## Band gap and formation energy of crystals of three elements: calculated values

Below are the band gap and formation energy of 8 crystals of three elements, all calculated with r2SCAN+rVV10 using the unnamed plane-wave code.

| crystal | band gap (eV) | formation energy (eV/atom) |
|---|---|---|
| CaPb3I8 (P-3m1) | 3.01 | −1.287 |
| Sn2Sb2O5 (P-3m1) | 0.00 | −0.840 |
| NbSi2C3 (P3m1) | 0.00 | 0.446 |
| ZrSi6C7 (R3m) | 1.10 | −0.246 |
| ZnCuO2 (P-4m2) | 0.00 | −1.059 |
| SnPbCl4 (P4/nmm) | 2.10 | −1.225 |
| Nb4Cu2O11 (C2/m) | 0.68 | −2.413 |
| LiTaO3 (Cmcm) | 4.26 | −2.753 |

The formation energy and the band gap tend to move in opposite directions in this set. Against this trend, ZrSi6C7 has a band gap of 1.10 eV, which is larger than the 0.00 eV of ZnCuO2, although its formation energy of −0.246 eV/atom is higher than the −1.059 eV/atom of ZnCuO2. Crystals that contain oxygen (4 of them) average −1.766 eV/atom in formation energy, while the others average −0.578 eV/atom. In this set, NbSi2C3 has the highest formation energy and LiTaO3 the lowest formation energy, with values of 0.446 eV/atom and −2.753 eV/atom.